# Crystals that contain arsenic: transverse speed of sound, Poisson's ratio and estimated Vickers hardness

Using RPBE in SIESTA 5.4.2, we calculated the transverse speed of sound, Poisson's ratio and estimated Vickers hardness of 12 crystals that contain arsenic, and the results are listed below.

| crystal | structure | transverse speed of sound (km/s) | Poisson's ratio | estimated Vickers hardness (GPa) |
|---|---|---|---|---|
| Al2SbAs | P-4m2 | 2.97 | 0.2423 | 5 |
| Al3SbAs2 | P3m1 | 3.12 | 0.2382 | 5 |
| In4Sb3As | P-43m | 1.93 | 0.2737 | 3 |
| In4AsN3 | P-43m | 2.45 | 0.3087 | 5 |
| GaAs | Pa-3 | 2.72 | 0.2064 | 6 |
| In4AsP3 | P-43m | 2.52 | 0.2667 | 4 |
| InAs | Pa-3 | 2.07 | 0.2700 | 4 |
| GaAs | zinc blende | 2.91 | 0.2264 | 6 |
| In2AsP | P3m1 | 2.36 | 0.2706 | 4 |
| In3AsP2 | Imm2 | 2.45 | 0.2610 | 4 |
| In2AsP | P-4m2 | 2.38 | 0.2715 | 4 |
| GaAs | wurtzite | 2.84 | 0.2205 | 6 |

On the whole, Poisson's ratio and estimated Vickers hardness pull in opposite directions here: where the Poisson's ratio is higher, the estimated Vickers hardness is usually lower. Counterexample: In4AsN3, Poisson's ratio 0.3087, estimated Vickers hardness 5 GPa, against In4AsP3, Poisson's ratio 0.2667, estimated Vickers hardness 4 GPa. The Poisson's ratio is higher for In4AsN3, the estimated Vickers hardness higher.

The highest Poisson's ratio in the table belongs to In4AsN3 (0.3087). The lowest Poisson's ratio belongs to GaAs (Pa-3) (0.2064). Splitting the table, the 3 entries that contain gallium come out at a mean Poisson's ratio of 0.2178, compared with 0.2670 for the remainder.